The table below lists the transverse speed of sound, volume per atom and elastic constant C13 of 8 crystals of space group P-3m1, all calculated with LDA in Quantum ESPRESSO.

<table>
<tr><th>crystal</th><th>transverse speed of sound (km/s)</th><th>volume per atom (Å³)</th><th>C13 (GPa)</th></tr>
<tr><td>MgBe2P2</td><td>4.991</td><td>13.67</td><td>41</td></tr>
<tr><td>CrWMo2N4</td><td>4.721</td><td>9.25</td><td>237</td></tr>
<tr><td>Hf2TiC3</td><td>4.216</td><td>11.25</td><td>151</td></tr>
<tr><td>MgBe2As2</td><td>3.464</td><td>15.26</td><td>36</td></tr>
<tr><td>SrIn2H2</td><td>2.334</td><td>17.91</td><td>21</td></tr>
<tr><td>MgPb2S3</td><td>2.284</td><td>22.25</td><td>54</td></tr>
<tr><td>Sn3TeSe2</td><td>2.185</td><td>27.04</td><td>45</td></tr>
<tr><td>AlIn2As3</td><td>2.127</td><td>20.59</td><td>68</td></tr>
</table>

Of all the crystals listed, Sn3TeSe2 has the largest volume per atom, 27.04 Å³, while CrWMo2N4 has the smallest, 9.25 Å³. Comparing the columns, crystals with a larger volume per atom mostly have a lower transverse speed of sound. An exception appears with MgBe2P2 and CrWMo2N4. Although MgBe2P2 has the larger volume per atom (13.67 Å³ against 9.25 Å³), its transverse speed of sound of 4.991 km/s is higher than the 4.721 km/s of CrWMo2N4.